# Calculated volume per atom, density and formation energy for crystals that contain indium

Below are volume per atom, density and formation energy for 16 crystals that contain indium. They come from calculations with PBE, carried out in VASP. The mean atomic masses were worked out from the formulas alone. Volumes from PBE usually come out a little larger than measured, which makes the densities slightly too low. It should be kept in mind that calculations like these do not show which of the crystals can be made. Some have so far been described only on paper.

| crystal | structure | volume per atom (Å³) | density (g/cm³) | mean atomic mass (u) | formation energy (eV/atom) |
|---|---|---|---|---|---|
| In2AuSn2 | C2/c | 26.025 | 8.47 | 132.81 | −0.10 |
| In3Ni3Sb2 | Pmm2 | 21.206 | 7.48 | 95.51 | 0.06 |
| InAgO | Cmme | 20.708 | 6.38 | 79.56 | −0.32 |
| In2CdSiO6 | P-6m2 | 13.333 | 5.81 | 46.61 | −1.50 |
| GaIn4Sb2As3 | R3m | 31.191 | 5.31 | 99.73 | −0.16 |
| In6SbAs4P | R3 | 30.118 | 5.24 | 95.11 | −0.20 |
| Al2In2BiSbAs2 | Pmm2 | 30.371 | 5.22 | 95.52 | −0.16 |
| Sc2Al3GaIn2O12 | R3 | 10.556 | 5.21 | 33.11 | −2.58 |
| Ga2InAs3 | Imm2 | 25.620 | 5.17 | 79.84 | −0.30 |
| AlGaInSb3 | P3m1 | 32.202 | 4.96 | 96.13 | −0.12 |
| In2AsP | P2_1/m | 28.424 | 4.90 | 83.88 | −0.12 |
| Al3In3Sb4As2 | Cm | 30.859 | 4.76 | 88.52 | −0.15 |
| In3B5N8 | C2 | 11.225 | 4.72 | 31.91 | −0.33 |
| AlGaIn4As3P3 | Cm | 25.966 | 4.66 | 72.81 | −0.29 |
| GaIn4CuS8 | F-43m | 21.875 | 4.60 | 60.64 | −0.52 |
| AlIn3As2P2 | Fmm2 | 26.321 | 4.60 | 72.90 | −0.31 |

On the whole, the mean atomic mass rises with the volume per atom: where the volume per atom is larger, the mean atomic mass is mostly higher too. Al3In3Sb4As2 and In2AuSn2 go against this tendency. Al3In3Sb4As2 has the larger volume per atom (30.859 Å³ against 26.025 Å³), yet its mean atomic mass is lower (88.52 u against 132.81 u). AlIn3As2P2 likewise does not follow the pattern when set beside In3Ni3Sb2. With 26.321 Å³ against 21.206 Å³, its volume per atom is larger, while its mean atomic mass is lower: 72.90 u for AlIn3As2P2 and 95.51 u for In3Ni3Sb2. The volume per atom is largest for AlGaInSb3, with 32.202 Å³, and smallest for Sc2Al3GaIn2O12, with 10.556 Å³.